Computed longitudinal speed of sound, bulk modulus, Poisson's ratio and Debye temperature for a set of crystals that contain osmium

We calculated the longitudinal speed of sound, bulk modulus, Poisson's ratio and Debye temperature of 16 crystals that contain osmium with PBEsol in the unnamed code. The results are collected in the table below.

| crystal | structure | longitudinal speed of sound (km/s) | bulk modulus (GPa) | Poisson's ratio | elastic Debye temperature (K) |
|---|---|---|---|---|---|
| OsP2 | Pnnm | 6.8 | 227.8 | 0.2091 | 557.93 |
| RuOs3P8 | C2/m | 7.0 | 222.4 | 0.2098 | 576.16 |
| RuOsP4 | P2_1/c | 7.3 | 217.5 | 0.2108 | 597.84 |
| Ru3OsP8 | C2/m | 7.6 | 212.6 | 0.2119 | 623.81 |
| Ru3OsAs8 | C2/m | 6.0 | 172.3 | 0.2205 | 465.45 |
| OsTeSe | Pmn2_1 | 4.9 | 145.4 | 0.2510 | 343.75 |
| OsB2 | P6_3/mmc | 6.8 | 340.2 | 0.2581 | 616.62 |
| Al2RhOs | Heusler | 6.1 | 231.5 | 0.2614 | 486.11 |
| Ba2GaOsO6 | Fm-3m | 5.9 | 170.2 | 0.2814 | 461.58 |
| Ba2InOsO6 | Fm-3m | 5.7 | 158.9 | 0.2819 | 436.70 |
| Al4RuOs | P2_1/c | 6.1 | 182.5 | 0.2927 | 459.02 |
| Al4RuOs | Pmc2_1 | 6.1 | 182.4 | 0.2949 | 456.25 |
| ZrOs | CsCl type | 5.2 | 225.1 | 0.2978 | 358.20 |
| MnCoOsSi | F-43m | 6.0 | 272.3 | 0.3264 | 443.96 |
| Ba2AlOsSe6 | Fm-3m | 3.9 | 67.5 | 0.3500 | 213.65 |
| ThOs2 | cubic Laves | 3.9 | 230.6 | 0.4324 | 170.94 |

In general, the Poisson's ratio is lower where the Debye temperature is higher, although there are exceptions. Compare Al4RuOs (P2_1/c) and OsTeSe. Al4RuOs (P2_1/c) has the higher Debye temperature, 459.02 K against 343.75 K. Its Poisson's ratio, however, is higher: 0.2927 against 0.2510.

The Poisson's ratio is highest for ThOs2, at 0.4324, and lowest for OsP2, at 0.2091. Averaged over the 4 crystals that contain phosphorus, the Poisson's ratio is 0.2104. Averaged over the rest, it is 0.2957.